Calculated values of effective hole mass and formation energy for 12 crystals that contain antimony follow. Method: PBE+D3(BJ). Program: VASP 6.6.1.

| crystal | structure | hole mass (mₑ) | formation energy (eV/atom) |
|---|---|---|---|
| PbSb2O6 | R3 | 3.2 | -1.2406 |
| TiSb2H2O6 | P-3m1 | 2.4 | -1.2190 |
| NbSbF8 | Cmmm | 1.7 | -2.6606 |
| Sb2SeS2 | Pnma | 1.5 | -0.3437 |
| YSbI6 | R3 | 1.2 | -1.2121 |
| Bi3SbS4Br4 | Pm | 1.0 | -0.7058 |
| SbSeS | C2/m | 0.4 | -0.2714 |
| Bi3SbS6 | R3m | 0.3 | -0.4328 |
| Bi4Sb4Te6SeS5 | Pm | 0.2 | -0.2981 |
| ScSb3Te5S | R3m | 0.2 | -0.4157 |
| Bi2Sb6Te6Se5S | Pm | 0.2 | -0.2278 |
| Bi3SbTe3Se3 | Pm | 0.1 | -0.2611 |

In most cases, the effective hole mass is smaller where the formation energy is higher. One case against the trend: for SbSeS the formation energy is -0.2714 eV/atom and the effective hole mass is 0.4 mₑ, for ScSb3Te5S the formation energy is -0.4157 eV/atom and the effective hole mass is 0.2 mₑ. The higher formation energy here comes with the larger effective hole mass. Averaged over the 4 crystals that contain tellurium, the effective hole mass is 0.2 mₑ. Averaged over the others, it is 1.5 mₑ.